Calculations with SevenNet-l3i5 in SevenNet gave the bulk modulus and elastic constant C13 of 7 crystals that contain oxygen, which are listed in the table. The mean atomic mass column followed directly from each formula and was not calculated.

\begin{tabular}{lrrrr}
\hline
crystal & structure & bulk modulus (GPa) & mean atomic mass (u) & C13 (GPa) \\
\hline
TiNbO4 & P-42\_1m & 201.4 & 34.13 & 152.3 \\
Ga2InBiO6 & R3 & 148.0 & 55.92 & 96.7 \\
In2CdGeO6 & R3 & 145.9 & 51.07 & 89.4 \\
CeNO4 & I4\_1/amd & 101.6 & 36.35 & 75.7 \\
Sr2NbGaO6 & P4/mmm & 153.2 & 43.39 & 92.6 \\
CdCu2SiO4 & P-3m1 & 129.6 & 41.45 & 121.3 \\
HfO2 & rutile & 213.8 & 70.16 & 151.7 \\
\hline
\end{tabular}

Across the table, the elastic constant C13 ranged from 75.7 GPa for CeNO4 to 152.3 GPa for TiNbO4. The bulk modulus mostly rose with the elastic constant C13 across the table. Against this, CdCu2SiO4 had a higher elastic constant C13 than Sr2NbGaO6 (121.3 GPa and 92.6 GPa), while its bulk modulus was lower (129.6 GPa and 153.2 GPa).